We calculated the band gap and net spin moment per atom of 12 crystals that contain fluorine with r2SCAN, using GPAW, and collect the results here. Note that the mean atomic mass comes from the formula alone, not from the calculations.

| crystal | structure | band gap (eV) | net moment per atom (μB) | mean atomic mass (u) |
|---|---|---|---|---|
| K2CoF4 | I4/mmm | 0.000 | 0.429 | 30.4 |
| TiCoF6 | P4/mmm | 0.000 | 0.375 | 27.6 |
| KCoF3 | P4/mmm | 0.000 | 0.000 | 31.0 |
| K2IrF6 | P-3m1 | 0.000 | 0.111 | 42.7 |
| CsIn2MoF6 | Fm-3m | 0.294 | 0.300 | 57.2 |
| RbIn2MoF6 | Fm-3m | 0.622 | 0.300 | 52.5 |
| KIn2MoF6 | Fm-3m | 0.932 | 0.300 | 47.9 |
| BaMnSbF | P4/nmm | 1.080 | 0.000 | 83.3 |
| TiF2 | fluorite | 1.284 | 0.667 | 28.6 |
| FeF3 | R-3c | 1.503 | 1.250 | 28.2 |
| In2NiF4 | I4/mmm | 2.135 | 0.286 | 52.0 |
| MnTlF3 | cubic perovskite | 2.482 | 0.000 | 63.3 |

As a rule, the net spin moment per atom is smaller where the mean atomic mass is higher, with some exceptions. One exception is CsIn2MoF6, with a mean atomic mass of 57.2 u and a net spin moment per atom of 0.300 μB, compared with KCoF3, with a mean atomic mass of 31.0 u and a net spin moment per atom of 0.000 μB. Its mean atomic mass is higher, but its net spin moment per atom is larger. A similar mean atomic mass does not mean a similar net spin moment per atom. For TiF2 and FeF3 the mean atomic mass is 28.6 u and 28.2 u, but the net spin moment per atom is 0.667 μB and 1.250 μB.